This screening covers 9 elemental crystals. For each crystal, the transverse speed of sound, mean nearest-neighbour distance, longitudinal speed of sound and density were computed at the optB88-vdW level using VASP.

```
crystal,structure,transverse speed of sound (km/s),mean nearest-neighbour distance (Å),longitudinal speed of sound (km/s),density (g/cm³)
Si,diamond,5.3,2.368,8.7,2.3
Ti,hcp,3.0,2.857,6.1,4.7
Ti,fcc,2.8,2.886,5.9,4.7
Ge,P6_3/mmc,2.8,2.505,4.7,5.0
Ge,P4_32_12,2.7,2.546,4.4,5.5
Te,P3_121,1.7,2.919,2.9,6.1
Co,fcc,3.3,2.480,6.1,9.1
Mo,bcc,3.4,2.740,6.4,10.1
Ta,bcc,2.0,2.869,4.2,16.5
```

There is a tendency for transverse speed of sound and longitudinal speed of sound to move in the same direction. Crystals with a higher transverse speed of sound mostly show a higher longitudinal speed of sound. The longitudinal speed of sound of Si is the highest in this set, at 8.7 km/s. At the other end, Te has a longitudinal speed of sound of 2.9 km/s.